Calculated mean nearest-neighbour distance, maximum zone-centre phonon frequency without LO shift and density for 8 crystals of two elements. Method CHGNet 0.3.0, program the chgnet package. Note on mean atomic mass: derived from the formula only.

\begin{tabular}{lrrrrr}
\hline
crystal & structure & mean nearest-neighbour distance (Å) & max. phonon at Γ, no LO shift (cm⁻¹) & density (g/cm³) & mean atomic mass (u) \\
\hline
PtGe & zinc blende & 2.444 & 160.1 & 9.9 & 133.86 \\
LaHg & CsCl type & 3.398 & 65.3 & 9.3 & 169.75 \\
NbC & rock salt & 2.253 & 96.2 & 7.6 & 52.46 \\
TiAg & P4/nmm & 2.847 & 228.1 & 7.4 & 77.87 \\
MgPd & CsCl type & 2.760 & 138.9 & 6.7 & 65.36 \\
NbC & P6\_3/mmc & 2.159 & 571.1 & 6.5 & 52.46 \\
SiGe & P2\_1/m & 2.398 & 435.3 & 3.8 & 50.36 \\
Si7Sn & R3 & 2.362 & 334.6 & 3.2 & 39.41 \\
\hline
\end{tabular}

In most rows a higher mean atomic mass goes with a higher density. MgPd and NbC (rock salt) go against the trend. Mean atomic mass: 65.36 u and 52.46 u. Density: 6.7 g/cm³ and 7.6 g/cm³, so the density of MgPd is lower. For MgPd the mean atomic mass is higher than for NbC (rock salt), yet MgPd has the lower density. Its atoms occupy 16.2 Å³ each, those of NbC (rock salt) 11.4 Å³. The highest density belongs to PtGe (9.9 g/cm³) and the lowest to Si7Sn (3.2 g/cm³).